Collected below are the maximum atomic spin moment and volume per atom of 10 crystals that contain oxygen, obtained from PBE+U calculations carried out with VASP 6.6.1.

| crystal | max. spin moment of an atom (μB) | volume per atom (Å³) |
|---|---|---|
| Mn3CoCuO6 (R-3c) | 4.5 | 11.7 |
| TaCrO3F2 (Cmcm) | 2.9 | 13.6 |
| CrS2O6 (P2_1/c) | 2.9 | 14.7 |
| Na2LiCrO3 (P4_2/mnm) | 2.9 | 13.3 |
| La2Cr3Cu2O10 (I4/mmm) | 2.8 | 11.5 |
| Cs2Cr4O9 (P4_2/m) | 2.1 | 17.5 |
| VSbO3 (Cc) | 1.9 | 13.8 |
| NaLi4VO4 (Pmmn) | 1.9 | 11.4 |
| La2CoNiO6 (R-3) | 1.7 | 11.7 |
| VCd3AgO6 (R-3c) | 0.0 | 13.5 |

Of the crystals listed, Cs2Cr4O9 has the largest volume per atom, at 17.5 Å³, and NaLi4VO4 the smallest, at 11.4 Å³. In this set, knowing the volume per atom of a crystal says little about its maximum atomic spin moment.